Calculated values of elastic constant C44, longitudinal speed of sound and transverse speed of sound for 12 crystals that contain carbon follow. Method: revPBE. Program: SIESTA.

\begin{tabular}{lrrr}
\hline
crystal & C44 (GPa) & longitudinal speed of sound (km/s) & transverse speed of sound (km/s) \\
\hline
SiC (zinc blende) & 241.25 & 12.185 & 7.77 \\
TiTaC2 (P4/mmm) & 194.62 & 7.701 & 4.72 \\
TiWC2 (P4/mmm) & 185.61 & 7.631 & 4.59 \\
TiNbC2 (P4/mmm) & 183.83 & 9.325 & 5.71 \\
HfC (rock salt) & 174.25 & 6.231 & 3.84 \\
TiC (rock salt) & 169.95 & 9.947 & 6.06 \\
NbC (rock salt) & 164.05 & 8.589 & 5.10 \\
SiC (P6\_3mc) & 163.87 & 12.138 & 7.74 \\
ZrTiC2 (P4/mmm) & 157.59 & 8.796 & 5.36 \\
ZrC (rock salt) & 154.84 & 8.180 & 5.01 \\
Ge3C (P-4m2) & 72.25 & 5.500 & 3.31 \\
SnCO4 (I-4) & 26.23 & 4.134 & 2.20 \\
\hline
\end{tabular}

The two orders, by the transverse speed of sound and by the longitudinal speed of sound, are identical. For SiC (zinc blende) the transverse speed of sound is 7.77 km/s, the highest transverse speed of sound listed. For SnCO4 it is 2.20 km/s, the lowest transverse speed of sound listed. Down the group, in the series TiC 6.06 km/s, ZrC 5.01 km/s, HfC 3.84 km/s, the transverse speed of sound decreases step by step.